# Films that contain phosphorus: calculated minimum direct gap, electron affinity and surface energy

Using SIESTA with WC, I obtained minimum direct gap, electron affinity and surface energy for 7 films that contain phosphorus. These are listed in the table.

| crystal | crystal structure | film | minimum direct gap (eV) | electron affinity (eV) | surface energy (J/m²) |
|---|---|---|---|---|---|
| Al3As2P(010) | Imm2 | 6.0 Å | 0.5 | 5.0 | 0.9 |
| In2PN(11-20) | P3m1 | 7.8 Å | 0.8 | 4.5 | 0.5 |
| GaIn2P3(100) | I-4m2 | 6.1 Å | 0.9 | 4.7 | 0.8 |
| Li2ZnCdP2(11-20) | R3m | 6.3 Å | 1.1 | 3.4 | 0.7 |
| InBP2(11-20) | R3m | 3.7 Å | 1.3 | 4.2 | 0.3 |
| LiZnP(110) | half-Heusler | 14.2 Å | 1.4 | 3.0 | 0.8 |
| GaInAsP(11-20) | R3m | 4.0 Å | 1.9 | 3.5 | 0.5 |

The largest value of minimum direct gap in this set, 1.9 eV, is that of GaInAsP(11-20). The smallest, 0.5 eV, is that of Al3As2P(010). Crystals with a larger minimum direct gap mostly have a smaller electron affinity. An exception is GaIn2P3(100): its minimum direct gap (0.9 eV) is larger than that of In2PN(11-20) (0.8 eV), yet its electron affinity (4.7 eV) is larger than that of In2PN(11-20) (4.5 eV).